Listed below are the outward shift of the neighbours, gap between filled and empty levels and maximum atomic spin moment of 8 point defects in crystals that contain chlorine. All values were calculated with r2SCAN+D3(BJ) using VASP.

| crystal | crystal structure | defect | mean outward shift of neighbours (Å) | gap between filled and empty levels (eV) | max. spin moment of an atom (μB) |
|---|---|---|---|---|---|
| BiSCl | Pnma | Bi vacancy, cell of 23 atoms | −0.5 | 0.578 | 0.19 |
| Mg3ICl5 | P31m | Mg-on-Cl antisite (site 1 of 2), cell of 27 atoms | −0.4 | 1.006 | 0.05 |
| Zn3CdCl8 | R-3m | Cl vacancy (next to 1 Cd and 2 Zn), cell of 23 atoms | −0.1 | 0.381 | 0.31 |
| Cd2I3Cl | R-3m | Cd vacancy (next to 2 Cl and 4 I), cell of 23 atoms | −0.1 | 0.000 | 0.31 |
| BeCl2 | Ibam | Be vacancy, cell of 29 atoms | −0.1 | 1.087 | 0.40 |
| BiClO | P4/nmm | Cl vacancy, cell of 23 atoms | 0.0 | 0.000 | 0.06 |
| TaI2Cl2 | Immm | I vacancy (site 2 of 2), cell of 29 atoms | 0.1 | 0.581 | 0.24 |
| ScAlCl6 | R3 | Cl-on-Al antisite, cell of 32 atoms | 0.3 | 0.802 | 0.55 |

No systematic connection between the gap between filled and empty levels and the maximum atomic spin moment can be made out from the values listed.